### Exercise: lattice parameter a and density of states near the Fermi level across crystals with the rock-salt structure

In this exercise we work with 10 crystals with the rock-salt structure, whose lattice parameter a and density of states near the Fermi level were computed at the PBE level in GPAW.

```
crystal  a (Å)  DOS within 0.2 eV of the Fermi level (states/eV per atom)
NbAs      5.27                                                       0.92
PdO       4.54                                                       0.66
AsS       5.36                                                       0.64
HfS       5.17                                                       0.59
TaSi      5.16                                                       0.59
CdAs      5.65                                                       0.59
ZrAs      5.46                                                       0.52
InSi      5.62                                                       0.50
SnSb      6.18                                                       0.47
YBi       6.33                                                       0.15
```

If the rows are compared pairwise, the one with the higher density of states near the Fermi level usually has the smaller lattice parameter a. Compare NbAs with TaSi. With 0.92 states/eV per atom against 0.59 states/eV per atom, NbAs has the higher density of states near the Fermi level, and still its lattice parameter a is larger: 5.27 Å against 5.16 Å. If only the 4 crystals that contain arsenic are taken, the mean density of states near the Fermi level is 0.67 states/eV per atom. Without them it is 0.49 states/eV per atom. The density of states near the Fermi level ranges from 0.15 states/eV per atom for YBi up to 0.92 states/eV per atom for NbAs.